# Computed maximum atomic spin moment and gap between filled and empty levels for point defects in crystals that contain fluorine

Listed below are maximum atomic spin moment and gap between filled and empty levels of 11 point defects in crystals that contain fluorine. Every value was calculated with r2SCAN using GPAW.

| crystal | crystal structure | defect | max. spin moment of an atom (μB) | gap between filled and empty levels (eV) |
|---|---|---|---|---|
| SrF2 | fluorite | Ag-doped, cell of 24 atoms | 0.627 | 1.06 |
| Cs2SiF6 | Fm-3m | B-doped, cell of 36 atoms | 0.133 | 0.00 |
| Cs2PtF6 | P-3m1 | 16.7% Sr | 0.231 | 0.14 |
| SrClF | P4/nmm | Se-doped, cell of 24 atoms | 0.358 | 0.86 |
| Mg3CdF8 | P2/m | Mg vacancy (site 2 of 2), cell of 23 atoms | 0.356 | 0.00 |
| CaClF | P4/nmm | Rb-doped, cell of 24 atoms | 0.124 | 0.00 |
| CaZnF4 | I4_1/a | Cu interstitial, cell of 25 atoms | 0.169 | 0.26 |
| BaClF | P4/nmm | Ba interstitial, cell of 25 atoms | 0.195 | 0.32 |
| MnF2 | P4_2/mnm | Bi-doped, cell of 24 atoms | 4.509 | 0.91 |
| K2NaAlF6 | Fm-3m | Zn-doped, cell of 40 atoms | 0.474 | 0.74 |
| BaIF | P4/nmm | 12.5% S | 0.458 | 1.08 |

As a rule, a larger maximum atomic spin moment goes with a larger gap between filled and empty levels in this table. Against the trend, the gap between filled and empty levels of the Mg vacancy in Mg3CdF8 (0.00 eV) is smaller than that of the Cu interstitial in CaZnF4 (0.26 eV), even though the maximum atomic spin moment of the Mg vacancy in Mg3CdF8 is larger, 0.356 μB against 0.169 μB. A clear contrast appears between Se-doped SrClF and the Mg vacancy in Mg3CdF8: nearly equal in maximum atomic spin moment (0.358 μB, 0.356 μB), they differ in gap between filled and empty levels (0.86 eV, 0.00 eV).